### Crystals that contain oxygen: volume per atom and density

Calculated data: volume per atom and density of 8 crystals that contain oxygen. Method: MACE-MPA-0+D3(BJ). Program: MACE. The mean atomic mass is given for reference. It follows directly from the formula.

```
crystal,mean atomic mass (u),volume per atom (Å³),density (g/cm³)
CdO2 (Pa-3),48.1,12.7,6.30
Ba3Ti2O7 (Fmm2),51.6,14.5,5.92
Cs2PbO3 (Cmcm),86.8,22.7,6.36
Al2TeO6 (P-42_1m),30.8,10.1,5.06
Ba2LiReO6 (Fm-3m),56.4,13.6,6.90
SiGeO4 (P2),27.5,13.2,3.45
SrSc2HfO6 (Imm2),45.2,12.7,5.90
LaPO4 (I4_1/amd),39.0,13.7,4.71
```

Ba2LiReO6 has the highest density in the table, 6.90 g/cm³. SiGeO4 has the lowest density, 3.45 g/cm³. There is a tendency here. Crystals with a higher density usually have a higher mean atomic mass.

CdO2 goes against this: its density is higher than that of Ba3Ti2O7 (6.30 g/cm³ against 5.92 g/cm³), yet its mean atomic mass is lower (48.1 u against 51.6 u). Why is Ba3Ti2O7 less dense than CdO2 with heavier atoms? Its atoms take up more room, 14.5 Å³ per atom against 12.7 Å³. CdO2 and Cs2PbO3 have nearly the same density, 6.30 g/cm³ and 6.36 g/cm³. Their mean atomic mass differs clearly: 48.1 u for CdO2, 86.8 u for Cs2PbO3.